Table of elastic constant C12 and density for crystals of space group P-62m

For 14 crystals of space group P-62m, the elastic constant C12 and density were calculated with SevenNet-0 using SevenNet 0.13.0, and the results are collected below.

| crystal | C12 (GPa) | density (g/cm³) |
|---|---|---|
| Ta2VN3 | 312 | 11.26 |
| TaC | 274 | 13.20 |
| Co3W3Si2Ge | 210 | 12.12 |
| Pt6SiGe2 | 201 | 15.88 |
| Ta3V7Ge6 | 150 | 9.34 |
| HfRhSi | 148 | 10.78 |
| Fe6Ge2B | 130 | 8.11 |
| ZrNiSn | 114 | 8.24 |
| ZnNiAg | 106 | 8.87 |
| Ag6Si2B | 67 | 7.91 |
| CaAgP | 53 | 4.88 |
| Mg2SnF6 | 51 | 3.72 |
| ThCs2F6 | 34 | 5.63 |
| K5NaTe3 | 16 | 2.54 |

A higher elastic constant C12 mostly goes with a higher density, though not in every case. Ta2VN3 runs against this trend: its elastic constant C12 is higher than that of Pt6SiGe2 (312 GPa against 201 GPa), yet its density is lower (11.26 g/cm³ against 15.88 g/cm³).

Grouping the crystals by whether they contain tantalum gives a mean elastic constant C12 of 245 GPa for the 3 that do and 103 GPa for the others. Ta2VN3 has the highest elastic constant C12 (312 GPa) and K5NaTe3 the lowest elastic constant C12 (16 GPa).